The densities of states near the Fermi level shown for these 10 crystals of two elements are calculated values, obtained with AM05 in Quantum ESPRESSO. These calculations start from structures that had already been relaxed with r2SCAN. The mean atomic mass is not a calculated result. It follows directly from the chemical formula.

```
crystal              DOS within 0.2 eV of the Fermi level (states/eV per atom)  mean atomic mass (u)
TiMo2 (cubic Laves)                                                      0.572                  79.9
Zr2Rh (I4/mcm)                                                           1.377                  95.1
PtGe2 (P6/mmm)                                                           0.678                 113.4
RuB2 (Pmmn)                                                              0.216                  40.9
NbRh (Pmma)                                                              1.022                  97.9
Co3Si (P6_3/mmc)                                                         1.090                  51.2
AuSn (P2_1/m)                                                            0.410                 157.8
Re7W3 (P3m1)                                                             0.925                 185.5
ZrAu (P4/nmm)                                                            0.540                 144.1
Ta2Rh (I4/mcm)                                                           0.721                 154.9
```

The highest density of states near the Fermi level in the table belongs to Zr2Rh, at 1.377 states/eV per atom, and the lowest density of states near the Fermi level to RuB2, at 0.216 states/eV per atom. Set against each other, the mean atomic masses and densities of states near the Fermi level of these crystals scatter without a clear pattern. The 3 crystals that contain rhodium have a mean density of states near the Fermi level of 1.040 states/eV per atom, against 0.633 states/eV per atom for the rest.